We calculated the volume per atom and minimum direct gap of 14 crystals that contain niobium with r2SCAN, using the unnamed code. The table collects the results. Mean atomic mass is given for reference. It is determined by the formula, not computed.

| crystal | structure | mean atomic mass (u) | volume per atom (Å³) | minimum direct gap (eV) |
|---|---|---|---|---|
| LaNbO4 | C2/c | 49 | 14.0 | 4.40 |
| LiNbO3 | R3c | 30 | 10.6 | 4.08 |
| NaNbO3 | R3m | 33 | 12.5 | 3.88 |
| Li2TaNbO6 | R-3 | 38 | 10.6 | 3.45 |
| KLiNbSbO6 | R3 | 36 | 12.0 | 3.43 |
| TaNbO5 | P2_1/m | 51 | 13.9 | 3.37 |
| MgNb2Pb3O9 | P-3m1 | 65 | 13.1 | 3.11 |
| NaNbO3 | cubic perovskite | 33 | 12.3 | 2.88 |
| Li2TaNbO6 | P4/m | 38 | 11.3 | 2.87 |
| NbIn2SbO8 | Cm | 48 | 14.2 | 2.79 |
| TaNbBi2O8 | P2 | 68 | 13.3 | 2.71 |
| NbSbO4 | P2_1/c | 46 | 14.0 | 2.57 |
| Sr4NbRhO8 | C2/m | 48 | 14.2 | 1.26 |
| Ba2NbBiO6 | Amm2 | 67 | 16.9 | 1.06 |

TaNbBi2O8 and Ba2NbBiO6 have nearly the same mean atomic mass, 68 u and 67 u, but clearly different volumes per atom: 13.3 Å³ against 16.9 Å³. Crystals with a higher mean atomic mass mostly have a larger volume per atom too.

Compare TaNbBi2O8 and NbIn2SbO8. The mean atomic mass of TaNbBi2O8 is higher, 68 u against 48 u, but its volume per atom is smaller: 13.3 Å³ against 14.2 Å³. The same thing happens with MgNb2Pb3O9 and NbSbO4. The mean atomic mass of MgNb2Pb3O9 is higher (65 u against 46 u), but its volume per atom, 13.1 Å³, is smaller than that of NbSbO4, which is 14.0 Å³.